**Calculated volume per atom and maximum zone-centre phonon frequency without LO shift for crystals that contain bismuth**

The table holds calculated volume per atom and maximum zone-centre phonon frequency without LO shift for 7 crystals that contain bismuth. All runs used MACE-MPA-0 in MACE.

```
crystal	structure	volume per atom (Å³)	max. phonon at Γ, no LO shift (cm⁻¹)
Au3Bi	Fm-3m	21.00	79
Ni3CuBi2	P-6m2	16.41	164
RuPb2BiO6	Fm-3m	15.25	636
Ca2NbBiO6	P4/mmm	15.17	687
TaBiAs2O10	Pm	13.61	823
FeRuBi2O6	C2/m	13.07	576
Sc2Al3BiO9	Cmmm	10.26	790
```

Crystals with a higher maximum zone-centre phonon frequency without LO shift mostly have a smaller volume per atom, though not in every case. Compare Ca2NbBiO6 with FeRuBi2O6: Ca2NbBiO6 has the higher maximum zone-centre phonon frequency without LO shift (687 cm⁻¹ versus 576 cm⁻¹), but a volume per atom (15.17 Å³) that is larger than that of FeRuBi2O6 (13.07 Å³).